**On the minimum direct gap and ionisation energy of films that contain silicon**

We calculated the minimum direct gap and ionisation energy of 7 films that contain silicon with RPBE, using SIESTA 5.4.2, and the results are given below. Before these calculations, the crystal structures were relaxed with PBEsol.

```
crystal        crystal structure              film  minimum direct gap (eV)  ionisation energy (eV)
Al4SiO8(001)                C2/m            14.8 Å                    2.699                   6.430
Si3N4(0001)               P6_3/m             4.4 Å                    1.316                   5.690
Si3Sn(11-20)                 R3m   4.0 Å, H-capped                    2.151                   4.969
SiC(10-10)                P6_3mc  10.7 Å, H-capped                    2.649                   4.943
Si3Ge2(100)                 C2/m   9.8 Å, H-capped                    1.118                   4.478
Si2Ge3Sn(100)              I-4m2   8.1 Å, H-capped                    1.011                   4.264
ZnSiN2(11-20)               R-3m             7.1 Å                    0.394                   4.142
```

Of all entries, the ionisation energy was highest for Al4SiO8(001) (6.430 eV) and lowest for ZnSiN2(11-20) (4.142 eV). On the whole, the minimum direct gap rose with the ionisation energy, though not in every case. One exception was Si3N4(0001): its ionisation energy was higher than that of SiC(10-10) (5.690 eV against 4.943 eV), yet its minimum direct gap was smaller (1.316 eV against 2.649 eV).